For 14 crystals of space group Cm, the formation energy and volume per atom were calculated in SevenNet with SevenNet-0+D3(BJ). The results are tabulated here. Mean atomic mass is taken from the formula, not from the calculations.

<table>
<tr><th>crystal</th><th>mean atomic mass (u)</th><th>formation energy (eV/atom)</th><th>volume per atom (Å³)</th></tr>
<tr><td>AlGa3Sb4</td><td>90</td><td>-0.0897</td><td>28.906</td></tr>
<tr><td>Ga4GeSb2Te</td><td>90</td><td>-0.0942</td><td>27.775</td></tr>
<tr><td>Al2In4AsPN4</td><td>56</td><td>-0.1864</td><td>17.285</td></tr>
<tr><td>Al3Tl3TeSe5</td><td>101</td><td>-0.4345</td><td>28.428</td></tr>
<tr><td>Li3PSe3S</td><td>40</td><td>-0.8289</td><td>20.926</td></tr>
<tr><td>ZnSnO2</td><td>54</td><td>-1.3017</td><td>16.076</td></tr>
<tr><td>MgZnCdO3</td><td>42</td><td>-1.7307</td><td>13.438</td></tr>
<tr><td>Na3LiTa2Nb2O12</td><td>41</td><td>-2.4286</td><td>16.052</td></tr>
<tr><td>ScGaO3</td><td>33</td><td>-2.7301</td><td>11.363</td></tr>
<tr><td>Ta2O5</td><td>63</td><td>-2.8199</td><td>12.993</td></tr>
<tr><td>Sc2SiGeO7</td><td>28</td><td>-2.9537</td><td>12.105</td></tr>
<tr><td>La2SiGeO7</td><td>45</td><td>-2.9760</td><td>15.302</td></tr>
<tr><td>Y2SiGeO7</td><td>36</td><td>-3.0069</td><td>13.761</td></tr>
<tr><td>LaYSc3BiO9</td><td>48</td><td>-3.1600</td><td>13.189</td></tr>
</table>

Of all entries, AlGa3Sb4 shows the highest formation energy (-0.0897 eV/atom) and LaYSc3BiO9 the lowest formation energy (-3.1600 eV/atom). A larger volume per atom mostly goes with a higher formation energy in this table.

Y2SiGeO7 has a larger volume per atom than ScGaO3 (13.761 Å³ against 11.363 Å³). Its formation energy is nevertheless lower: -3.0069 eV/atom against -2.7301 eV/atom. The mean formation energy is -2.5675 eV/atom among the 9 crystals that contain oxygen and -0.3267 eV/atom among the others. MgZnCdO3 (13.438 Å³) and LaYSc3BiO9 (13.189 Å³) match in volume per atom. Their formation energy differs: -1.7307 eV/atom for MgZnCdO3, -3.1600 eV/atom for LaYSc3BiO9.